**Minimum direct gaps of crystals with the rock-salt structure**

We calculate the minimum direct gaps of 7 crystals with the rock-salt structure. We use B3PW91 and run the calculations in PySCF. The table below shows the results. The geometries are those relaxed with PBEsol, not with the method used for the values. No calculation gives the mean atomic mass. We take it from the formula.

```
crystal,mean atomic mass (u),minimum direct gap (eV)
PbTe,167.40,1.6
SrSe,83.30,4.3
KI,83.00,5.4
CsF,75.95,8.2
KBr,59.50,6.2
KCl,37.27,7.0
KF,29.05,8.8
```

KF has the largest minimum direct gap in the table, at 8.8 eV. PbTe has the smallest, at 1.6 eV. The table shows a trend. The mean atomic mass is usually lower in crystals whose minimum direct gap is larger. An exception is CsF against KBr: CsF has the larger minimum direct gap of the two (8.2 eV against 6.2 eV), yet its mean atomic mass of 75.95 u is higher than that of KBr (59.50 u).